The following table covers 11 point defects in crystals that contain calcium and gives their change in volume per atom and density of states near the Fermi level as calculated with r2SCAN in VASP 6.6.1.

\begin{tabular}{lrrrr}
\hline
crystal & crystal structure & defect & change in volume (\%) & DOS within 0.4 eV of the Fermi level (states/eV per atom) \\
\hline
CaAl2 & cubic Laves & 25\% Zr & -5.44 & 0.4 \\
CaLaCd2 & Heusler & 25\% Sc & -2.43 & 0.7 \\
Ca3Hf3Sn2C2 & P-4m2 & 16.7\% Ta & -0.87 & 0.4 \\
CaCdAu2 & Heusler & Li-doped, cell of 32 atoms & 0.32 & 0.4 \\
CaPt2 & cubic Laves & 6.25\% Au & 0.70 & 0.6 \\
CaAgGe & P-62m & 11.1\% In & 1.08 & 0.5 \\
CaN2 & I4/mmm & 10\% C & 1.97 & 0.4 \\
CaCuP & P6\_3/mmc & Mg-doped, cell of 24 atoms & 2.71 & 0.3 \\
CaNi3O4 & Pm-3n & S-doped, cell of 32 atoms & 3.83 & 0.3 \\
CaCd3O4 & P4/mmm & 16.7\% Sb & 4.75 & 0.1 \\
Ca3Cu2Cl2O4 & I4/mmm & 25\% P & 16.53 & 0.3 \\
\hline
\end{tabular}

Ca3Cu2Cl2O4 with 25% P tops the table in change in volume per atom with 16.53 %. CaAl2 with 25% Zr sits at the bottom with −5.44 %. A larger change in volume per atom usually goes with a lower density of states near the Fermi level in this set. Compare CaPt2 with 6.25% Au and CaAl2 with 25% Zr. The change in volume per atom of CaPt2 with 6.25% Au is larger, 0.70 % against −5.44 %, yet its density of states near the Fermi level of 0.6 states/eV per atom is higher than the 0.4 states/eV per atom of CaAl2 with 25% Zr.